Table of distance to the site's neighbours, density of states near the Fermi level, change in volume per atom and substitution energy for cadmium-doped crystals

The table below lists the distance to the site's neighbours, density of states near the Fermi level, change in volume per atom and substitution energy of 8 cadmium-doped crystals, all calculated with PBEsol in VASP.

| crystal | crystal structure | defect | mean distance to neighbours (Å) | DOS within 0.4 eV of the Fermi level (states/eV per atom) | change in volume (%) | substitution energy (eV) |
|---|---|---|---|---|---|---|
| AlIr | CsCl type | Cd-doped, cell of 32 atoms | 2.6825 | 0.199 | 1.348 | 2.4 |
| ZnAl4Ni | I422 | Cd-doped, cell of 24 atoms | 2.6347 | 0.378 | 2.727 | 1.2 |
| LiInO | P4/mmm | Cd-doped, −1.5% biaxial strain in the (001) plane, cell of 24 atoms | 2.3594 | 0.200 | 0.222 | 0.5 |
| NbZn3 | Cu3Au type | Cd-doped, cell of 32 atoms | 2.8014 | 0.360 | 1.389 | 0.7 |
| InIr3 | Cu3Au type | Cd-doped, cell of 32 atoms | 2.7848 | 0.991 | -0.122 | 0.8 |
| Ga4PN3 | P3m1 | Cd-doped, cell of 32 atoms | 2.1957 | 0.056 | 1.494 | 1.0 |
| ScAl2 | cubic Laves | Cd-doped, cell of 24 atoms | 2.6959 | 0.596 | 1.064 | 0.6 |
| CaNi2 | cubic Laves | Cd-doped, cell of 24 atoms | 2.9021 | 0.803 | -1.598 | 0.1 |

The substitution energy ranges from 0.1 eV for Cd-doped CaNi2 up to 2.4 eV for Cd-doped AlIr. On the whole, the change in volume per atom follows the substitution energy: where the substitution energy is higher, the change in volume per atom tends to be larger too. The tendency does not hold for Cd-doped AlIr and Cd-doped Ga4PN3. Although the substitution energy of Cd-doped AlIr is higher (2.4 eV against 1.0 eV), its change in volume per atom is smaller than that of Cd-doped Ga4PN3 (1.348 % against 1.494 %). The defect energies are for neutral defects, with the atoms exchanged with the pure elements.